# Films with (11-20) faces that contain bismuth: band gap, work function, mean nearest-neighbour distance and surface energy

Calculations with PBEsol in Quantum ESPRESSO gave the band gap, work function, mean nearest-neighbour distance and surface energy of 6 films with (11-20) faces that contain bismuth. The table shows the results.

| crystal | crystal structure | film | band gap (eV) | work function (eV) | mean nearest-neighbour distance (Å) | surface energy (J/m²) |
|---|---|---|---|---|---|---|
| BiP(11-20) | R3m | 8.1 Å | 0.000 | 3.995 | 2.69 | 0.489 |
| MnBi(11-20) | NiAs type | 4.2 Å | 0.000 | 4.223 | 2.72 | 0.760 |
| GaInBiSb(11-20) | R3m | 6.8 Å | 0.000 | 4.428 | 2.74 | 0.399 |
| Bi(11-20) | R-3m | 9.0 Å | 0.000 | 4.018 | 3.04 | 0.427 |
| Na6BiSb(11-20) | P-6m2 | 8.0 Å | 0.000 | 3.551 | 3.06 | 0.408 |
| In2Bi(11-20) | P6_3/mmc | 8.1 Å | 0.000 | 3.769 | 3.13 | 0.380 |

In most cases, a higher surface energy comes with a smaller mean nearest-neighbour distance. An exception is MnBi(11-20). Its surface energy of 0.760 J/m² is higher than the 0.489 J/m² of BiP(11-20). Its mean nearest-neighbour distance of 2.72 Å is larger than the 2.69 Å of BiP(11-20). The surface energy is highest for MnBi(11-20), at 0.760 J/m². It is lowest for In2Bi(11-20), at 0.380 J/m².